We calculated the density and volume per atom of 6 crystals that contain tantalum with PBE, using VASP, and collect the values below. The mean atomic mass column is computed from the chemical formula alone.

```
crystal,structure,density (g/cm³),volume per atom (Å³),mean atomic mass (u)
Ta12Ga3Ge,Fm-3,14.57,17.479,153
Ta3Si,Pm-3n,14.08,16.836,143
TaGa,P4/mmm,12.47,16.692,125
ZrTa2Co8Ir,Cm,12.21,12.658,93
TaSi5SnC5,P3,5.57,12.432,42
TiTaNb5N7,I4mm,8.82,10.642,57
```

The mean atomic mass and the volume per atom tend to move together. Where the mean atomic mass is higher, the volume per atom is mostly larger too. TiTaNb5N7 and TaSi5SnC5 go against this tendency. TiTaNb5N7 has the higher mean atomic mass (57 u against 42 u), yet its volume per atom, 10.642 Å³, is smaller than that of TaSi5SnC5, 12.432 Å³. The volume per atom spans from 10.642 Å³ for TiTaNb5N7 to 17.479 Å³ for Ta12Ga3Ge.